Calculated band gaps across crystals that contain hydrogen

For 13 crystals that contain hydrogen, we calculate the band gaps with LAK, running the calculations in VASP 6.6.1, and collect the results in the table below. We take the structures as relaxed with PBEsol and do not relax them again. The formula alone fixes the mean atomic mass, so this column is not a computed result.

```
crystal     structure  mean atomic mass (u)  band gap (eV)
ZrHgH6           R-3m                  37.2          0.000
ZrCdH6           R-3m                  26.2          0.000
MgSnH3           Cmcm                  29.2          0.000
TbH2         fluorite                  53.6          0.000
BaB2H2          P-3m1                  32.2          0.000
LiAgH2           R-3m                  29.2          1.025
PbH2             Pnma                  69.7          1.472
Ca2HN           P-3m1                  23.8          2.023
YHSe            P-6m2                  56.3          2.307
BaSrPb2HF7       Amm2                  64.4          3.567
KH          rock salt                  20.1          3.936
LuH3O3           P6_3                  32.3          4.557
KHSO4          P2_1/c                  19.5          6.034
```

Knowing the mean atomic mass of a crystal here tells us little about its band gap. The mean atomic mass barely separates BaB2H2 (32.2 u) from LuH3O3 (32.3 u). The band gap does, with 0.000 eV against 4.557 eV.